For 14 point defects in crystals that contain germanium the calculated maximum gap near the Fermi level and distance to the site's neighbours are given below. The calculations used r2SCAN and were run in the unnamed code.

```
crystal   crystal structure                                                                defect  max. gap near the Fermi level (eV)  mean distance to neighbours (Å)
Ge4Te3S                  Cm                                            Br-doped, cell of 32 atoms                                 0.4                           2.9484
Ge3N4                P6_3/m                                                               12.5% O                                 1.4                           1.8983
MgGeO3                  R-3                                                               16.7% S                                 3.7                           2.5236
ZnGeP2                I-42d                                            Cd-doped, cell of 40 atoms                                 1.5                           2.5112
InGeTe3                   –                                                        4.17% P, sheet                                 1.2                           2.2949
LiGeBO4                 I-4   Mg-doped, −1.2% biaxial strain in the (001) plane, cell of 56 atoms                                 5.2                           1.9760
Ga4GeO8                C2/m                                             S-doped, cell of 39 atoms                                 2.8                           2.2882
GeO2               P4_2/mnm                                            Pb-doped, cell of 24 atoms                                 1.7                           2.0876
GeSb2Te4                  –                                     Sn-doped, sheet, cell of 28 atoms                                 0.7                           3.1037
MgGeAs2               I-42d                                             P-doped, cell of 32 atoms                                 0.9                           2.4144
Ge3C5                 P-43m                                            Si-doped, cell of 64 atoms                                 1.3                           1.8827
SiGe                    R3m  Al-doped, +0.5% biaxial strain in the (0001) plane, cell of 32 atoms                                 0.6                           2.4400
Zr3GeO8                Cmmm                                            Cl-doped, cell of 24 atoms                                 2.9                           2.4911
Ge                  diamond                                            Be-doped, cell of 32 atoms                                 0.4                           2.2598
```

Distance to the site's neighbours and maximum gap near the Fermi level do not appear to be connected in any clear way here. Taking the 5 crystals that contain oxygen separately, their mean maximum gap near the Fermi level comes to 3.3 eV, while the others average 0.9 eV. S-doped Ga4GeO8 and Be-doped Ge are almost equal in distance to the site's neighbours, at 2.2882 Å and 2.2598 Å, but clearly apart in maximum gap near the Fermi level, at 2.8 eV and 0.4 eV.